This screening covered 8 crystals of two elements. Their volume per atom and density were computed with PBEsol in VASP 6.6.1 and are collected in the table. Keep in mind that the mean atomic mass is taken from the formula and is not an output of the calculations.

| crystal | structure | volume per atom (Å³) | mean atomic mass (u) | density (g/cm³) |
|---|---|---|---|---|
| Sb2Te3 | C2/c | 31.283 | 125 | 6.65 |
| Ge3Sn | P3m1 | 25.952 | 84 | 5.38 |
| InAg | P4mm | 20.126 | 111 | 9.19 |
| Zn3As2 | P4_2/nmc | 19.961 | 69 | 5.76 |
| SnO | zinc blende | 19.436 | 67 | 5.75 |
| Co7Mo6 | R-3m | 12.260 | 76 | 10.30 |
| Ti8C5 | R-3m | 12.076 | 34 | 4.69 |
| SiC2 | P-3m1 | 9.092 | 17 | 3.17 |

SiC2 and Sb2Te3 mark the lower and upper limits of the volume per atom, with 9.092 Å³ and 31.283 Å³ respectively. Where the mean atomic mass is higher, the volume per atom is usually larger too. The trend has exceptions. InAg has a higher mean atomic mass than Ge3Sn (111 u against 84 u), yet its volume per atom, 20.126 Å³, is smaller than that of Ge3Sn, 25.952 Å³.